Calculated with PBEsol in VASP 6.6.1: work function and density of states near the Fermi level of 7 films that contain silicon. Before these calculations, all structures had been relaxed with LDA.

```
crystal       crystal structure    film  work function (eV)  DOS within 0.2 eV of the Fermi level (states/eV per atom)
NiPtSi2(110)             Pmc2_1   8.8 Å                4.82                                                       0.36
WMoSi4(100)                Cmmm  11.2 Å                4.32                                                       0.42
NiSiAs(110)        half-Heusler   9.9 Å                4.78                                                       0.46
TiSi(010)                  Pnma   7.2 Å                4.01                                                       0.68
TaSi2(0001)              P6_222  10.9 Å                4.24                                                       0.69
VSi2(001)                  Fddd  12.5 Å                4.26                                                       0.73
ScCoSi(010)                Pnma   7.9 Å                4.20                                                       0.86
```

As a rule, where the work function is larger, the density of states near the Fermi level is lower. The tendency does not always hold. For VSi2(001), the work function is larger than for TiSi(010) (4.26 eV against 4.01 eV), and still its density of states near the Fermi level is higher (0.73 states/eV per atom against 0.68 states/eV per atom). The density of states near the Fermi level ranges from 0.36 states/eV per atom for NiPtSi2(110) to 0.86 states/eV per atom for ScCoSi(010).